# Crystals of space group P-43m that contain bismuth: band gap and lattice parameter a

The table below lists the band gap and lattice parameter a of 9 crystals of space group P-43m that contain bismuth, calculated with r2SCAN in VASP.

| crystal | band gap (eV) | a (Å) |
|---|---|---|
| Ta4Fe4Bi3Sb | 1.115 | 6.01 |
| V4Fe4BiSb3 | 0.556 | 5.79 |
| V4Fe4BiAs3 | 0.538 | 5.58 |
| V4Fe4Bi3As | 0.523 | 5.79 |
| Si3Bi4 | 0.267 | 6.03 |
| Nb2Cd3Bi4 | 0.000 | 6.56 |
| In4BiSb3 | 0.000 | 6.61 |
| Ga4BiAs3 | 0.000 | 5.84 |
| Ga4Bi3Sb | 0.000 | 6.30 |

In most cases, a crystal with a larger lattice parameter a has a smaller band gap, though this should be read as a tendency rather than a strict rule. Looking closely, Ta4Fe4Bi3Sb and V4Fe4Bi3As do not fit the pattern. The lattice parameter a is 6.01 Å for Ta4Fe4Bi3Sb and 5.79 Å for V4Fe4Bi3As, while the band gap is 1.115 eV for Ta4Fe4Bi3Sb and 0.523 eV for V4Fe4Bi3As, so the band gap of Ta4Fe4Bi3Sb is larger.

The lattice parameter a is largest for In4BiSb3, where it reaches 6.61 Å, and smallest for V4Fe4BiAs3, where it comes to 5.58 Å. Compare Ta4Fe4Bi3Sb with Si3Bi4: their lattice parameter a is almost the same, 6.01 Å against 6.03 Å, while their band gap stands well apart, 1.115 eV against 0.267 eV. The 3 crystals that contain vanadium have a mean lattice parameter a of 5.72 Å, while the remaining ones average 6.22 Å.

These calculations do not show whether each crystal here can be made, and a few of them exist only on paper.